## Crystals that contain silver: Young's modulus and volume per atom

Below are Young's modulus and volume per atom of 7 crystals that contain silver. The values come from PET-OMat-S calculations run in UPET.

| crystal | structure | Young's modulus (GPa) | volume per atom (Å³) |
|---|---|---|---|
| Al3CoNiAg | P3m1 | 130.7 | 13.35 |
| CoAg | NiAs type | 117.2 | 14.53 |
| Cd3CoAgPt3 | P4mm | 101.6 | 17.06 |
| InAg2Au | P4/mmm | 45.4 | 18.96 |
| In6NiCu2Ag3Au3 | R3 | 43.3 | 19.98 |
| Ga2AgAsS2 | I-4m2 | 68.0 | 22.84 |
| BeAg2SnSe4 | I-4 | 46.8 | 25.15 |

A higher Young's modulus generally goes with a smaller volume per atom, though not in every case. Ga2AgAsS2 and InAg2Au break the pattern. Young's modulus: 68.0 GPa for Ga2AgAsS2, 45.4 GPa for InAg2Au. Volume per atom: 22.84 Å³ for Ga2AgAsS2, 18.96 Å³ for InAg2Au, so the volume per atom of Ga2AgAsS2 is larger. The same break in the trend shows for BeAg2SnSe4 and In6NiCu2Ag3Au3. The Young's modulus of BeAg2SnSe4 is higher, 46.8 GPa against 43.3 GPa, while its volume per atom (25.15 Å³) is larger than that of In6NiCu2Ag3Au3 (19.98 Å³). Averaged over the 3 crystals that contain cobalt, Young's modulus is 116.5 GPa. Over the remaining crystals it is 50.9 GPa.